# Crystals of space group R-3m that contain rhodium: shear modulus and Debye temperature

The numbers below are calculated, not measured. They give shear modulus and Debye temperature for 15 crystals of space group R-3m that contain rhodium, from PET-OMat-S runs in UPET 0.3.1.

```
crystal     shear modulus (GPa)  elastic Debye temperature (K)
Y4MgScRh2                    16                         199.77
Rh4PbAs                      27                         204.23
Rh4SnAs                      40                         265.30
Al2Cu5Rh                     32                         292.89
CuRhO2                       32                         318.90
Zr2Rh3Mo                     69                         348.64
Rh4SiAs                      64                         353.50
Al4CoRh                      34                         358.98
Ti3Co4Rh                     50                         361.80
TiAl2Rh                      40                         363.75
Cu3Rh                        66                         374.04
AlRh                         74                         429.05
Al3Rh                        55                         443.48
Co3Rh                       104                         473.61
Al4NiRhRu2                  109                         536.51
```

For Debye temperature, Al4NiRhRu2 is at the top with 536.51 K. Y4MgScRh2 is at the bottom with 199.77 K. Debye temperature and shear modulus tend to go together. Where the Debye temperature is higher, the shear modulus is usually higher too. The trend breaks for TiAl2Rh and Zr2Rh3Mo. Their Debye temperatures are 363.75 K and 348.64 K, their shear moduli 40 GPa and 69 GPa. So TiAl2Rh has the higher Debye temperature but a lower shear modulus. CuRhO2 and Rh4SnAs are another exception. CuRhO2 has the higher Debye temperature, 318.90 K against 265.30 K. Still, its shear modulus is lower, 32 GPa against 40 GPa.